**Calculated density of states near the Fermi level, work function, mean nearest-neighbour distance and band gap of films that contain barium**

This table summarises the density of states near the Fermi level, work function, mean nearest-neighbour distance and band gap of 10 films that contain barium. Each value comes from a PBE calculation run in VASP 6.6.1.

| crystal | crystal structure | film | DOS within 0.2 eV of the Fermi level (states/eV per atom) | work function (eV) | mean nearest-neighbour distance (Å) | band gap (eV) |
|---|---|---|---|---|---|---|
| BaNi2As2(100) | I4/mmm | 8.3 Å | 0.86 | 3.69 | 2.529 | 0.000 |
| BaCoCuAs2(100) | I-4m2 | 4.1 Å | 0.67 | 4.26 | 2.473 | 0.000 |
| BaCr2As2(101) | I4/mmm | 7.8 Å | 0.62 | 3.95 | 2.610 | 0.000 |
| BaCuSbF(100) | P4/nmm | 6.8 Å | 0.61 | 3.36 | 2.560 | 0.000 |
| BaSi(100) | – | 8 Å, Ba at the surface | 0.87 | 3.09 | 2.917 | 0.000 |
| Ba2AlSb(010) | Amm2 | 7.9 Å | 1.01 | 2.98 | 3.170 | 0.000 |
| BaNiS2(100) | P4/nmm | 6.6 Å | 0.77 | 3.92 | 2.464 | 0.000 |
| BaNi2P2(101) | I4/mmm | 11.3 Å | 0.68 | 4.15 | 2.422 | 0.000 |
| Ba4BiSb(100) | I4mm | 8.0 Å | 0.81 | 2.59 | 3.578 | 0.000 |
| Ba4Al2SbAs(010) | – | 10 Å, As at the surface | 0.90 | 2.72 | 3.092 | 0.000 |

There is a broad tendency for a larger work function to go with a smaller mean nearest-neighbour distance. The tendency does not hold for BaCr2As2(101) and BaNi2As2(100). The work function is 3.95 eV for BaCr2As2(101) and 3.69 eV for BaNi2As2(100), while the mean nearest-neighbour distance is 2.610 Å and 2.529 Å respectively, so the mean nearest-neighbour distance of BaCr2As2(101) is larger. At 3.578 Å, the mean nearest-neighbour distance of Ba4BiSb(100) is the largest in the set. At the other end, BaNi2P2(101) has a mean nearest-neighbour distance of 2.422 Å.